For 8 crystals of space group P4/nmm I calculated the density of states near the Fermi level, density and volume per atom with LDA in VASP. The results are in the table that follows. Mean atomic masses are taken from the formulas, not from the calculations.

```
crystal    DOS within 0.2 eV of the Fermi level (states/eV per atom)  mean atomic mass (u)  density (g/cm³)  volume per atom (Å³)
LiBe2SiGe                                                        0.2                 25.14             3.09                  13.5
ZrVSi                                                            0.5                 56.75             6.03                  15.6
YNiBC                                                            0.2                 42.61             6.15                  11.5
PrClO                                                            3.4                 64.12             6.23                  17.1
LaFeAsO                                                          0.5                 71.42             7.27                  16.3
LaPd2Sb2                                                         0.4                119.05             9.04                  21.9
LaAuSb2                                                          0.3                144.85             9.70                  24.8
TaWGe                                                            0.7                145.81            15.18                  15.9
```

TaWGe has the highest density in the table, at 15.18 g/cm³, and LiBe2SiGe the lowest density, at 3.09 g/cm³. Crystals with a higher density tend to have a higher mean atomic mass as well, though not in every case. One exception is YNiBC: its density is higher than that of ZrVSi (6.15 g/cm³ against 6.03 g/cm³), yet its mean atomic mass is lower (42.61 u against 56.75 u).